For this exercise we computed the minimum direct gaps of 7 crystals that contain oxygen with SCAN, using GPAW 26.7.0, and collected the results in the following table. All calculations start from structures that were relaxed with r2SCAN in a previous step. The mean atomic mass is included for comparison. It follows from the formula rather than from any calculation.

```
crystal           structure  mean atomic mass (u)  minimum direct gap (eV)
B6O                    R-3m                    12                     2.13
BaHfAl2O6            P4/mmm                    47                     2.89
Hf3TiO8                Amm2                    59                     3.36
CdTiO3     cubic perovskite                    42                     1.22
HfO2               P4_2/nmc                    70                     5.21
BaZrAl2O6            P4/mmm                    38                     2.52
BaTiAl2O6            P4/mmm                    34                     1.05
```

There is a general tendency in the table for the minimum direct gap to increase as the mean atomic mass increases. Contrary to this tendency, CdTiO3 has a higher mean atomic mass than B6O (42 u against 12 u), while its minimum direct gap is smaller (1.22 eV against 2.13 eV). Averaged over the 3 crystals that contain hafnium, the minimum direct gap comes to 3.82 eV, compared with 1.73 eV for the rest of the table. Going down the group in BaTiAl2O6 1.05 eV, BaZrAl2O6 2.52 eV, BaHfAl2O6 2.89 eV, the minimum direct gap increases from one member to the next. The minimum direct gap is largest for HfO2, at 5.21 eV, and smallest for BaTiAl2O6, at 1.05 eV.